Crystals of space group Cmcm that contain aluminium compared by Debye temperature, bulk modulus, shear modulus and mean nearest-neighbour distance

The table lists Debye temperature, bulk modulus, shear modulus and mean nearest-neighbour distance for 7 crystals of space group Cmcm that contain aluminium, all computed with r2SCAN in VASP 6.6.1.

```
crystal	elastic Debye temperature (K)	bulk modulus (GPa)	shear modulus (GPa)	mean nearest-neighbour distance (Å)
Hf3AlN	397.5	166.3	109.18	2.36
TiAl2O5	817.7	204.5	105.93	1.85
Al2Ru	557.4	181.4	101.58	2.57
Zr2HfAlN	456.9	151.8	99.29	2.38
VAlO4	679.3	121.3	75.25	1.74
ThAl	248.3	72.7	40.38	2.91
Al3SbAs2	316.0	80.5	32.35	2.62
```

Where the mean nearest-neighbour distance is larger, the Debye temperature is mostly lower. Al2Ru breaks the pattern relative to Hf3AlN, with a larger mean nearest-neighbour distance (2.57 Å vs 2.36 Å) but a higher Debye temperature (557.4 K vs 397.5 K). The largest mean nearest-neighbour distance belongs to ThAl (2.91 Å) and the smallest to VAlO4 (1.74 Å).